Lattice parameter b, volume per atom and density across crystals of space group C2/m that contain nitrogen

Calculated lattice parameter b, volume per atom and density for 8 crystals of space group C2/m that contain nitrogen. Method: rSCAN. Code: VASP 6.6.1.

<table>
<tr><th>crystal</th><th>b (Å)</th><th>volume per atom (Å³)</th><th>density (g/cm³)</th></tr>
<tr><td>YSc6InN8</td><td>4.59</td><td>11.99</td><td>5.07</td></tr>
<tr><td>LaSc6InN8</td><td>4.68</td><td>12.55</td><td>5.26</td></tr>
<tr><td>Ti7NbN8</td><td>4.26</td><td>9.64</td><td>5.81</td></tr>
<tr><td>TiNbN2</td><td>3.06</td><td>10.24</td><td>6.84</td></tr>
<tr><td>Zr7NbN8</td><td>4.56</td><td>11.85</td><td>7.39</td></tr>
<tr><td>Nb3CN2</td><td>3.15</td><td>11.13</td><td>7.93</td></tr>
<tr><td>Hf5N5O2</td><td>3.05</td><td>11.45</td><td>12.02</td></tr>
<tr><td>Hf7NbN8</td><td>4.50</td><td>11.37</td><td>13.28</td></tr>
</table>

Crystals with a larger volume per atom mostly have a larger lattice parameter b too. Not without exceptions. Hf5N5O2 and Ti7NbN8 go against this. Volume per atom: 11.45 Å³ for Hf5N5O2, 9.64 Å³ for Ti7NbN8. Lattice parameter b: 3.05 Å for Hf5N5O2, 4.26 Å for Ti7NbN8. So Hf5N5O2 has the larger volume per atom but the smaller lattice parameter b. Down the group, lattice parameter b goes up and down: Ti7NbN8 4.26 Å, Zr7NbN8 4.56 Å, Hf7NbN8 4.50 Å.